### The mean nearest-neighbour distance and in-plane Young's modulus of sheets that contain indium

The table below lists the calculated mean nearest-neighbour distance and in-plane Young's modulus of 6 sheets that contain indium. All values were obtained with SevenNet-l3i5 in SevenNet.

```
crystal   mean nearest-neighbour distance (Å)  in-plane Young's modulus (N/m)
GaInTe2                                  2.73                           34.92
InSe                                     2.69                           39.49
GaIn5Se6                                 2.63                           40.53
GaInS2                                   2.46                           41.34
Ga5InSe6                                 2.50                           44.69
GaInO2                                   2.06                           59.79
```

Broadly speaking, in-plane Young's modulus and mean nearest-neighbour distance move in opposite directions in this table. One departure from the rule concerns Ga5InSe6 and GaInS2. Although Ga5InSe6 has the higher in-plane Young's modulus (44.69 N/m, compared with 41.34 N/m), its mean nearest-neighbour distance of 2.50 Å is larger than the 2.46 Å of GaInS2. The mean nearest-neighbour distance ranges from 2.06 Å for GaInO2 to 2.73 Å for GaInTe2.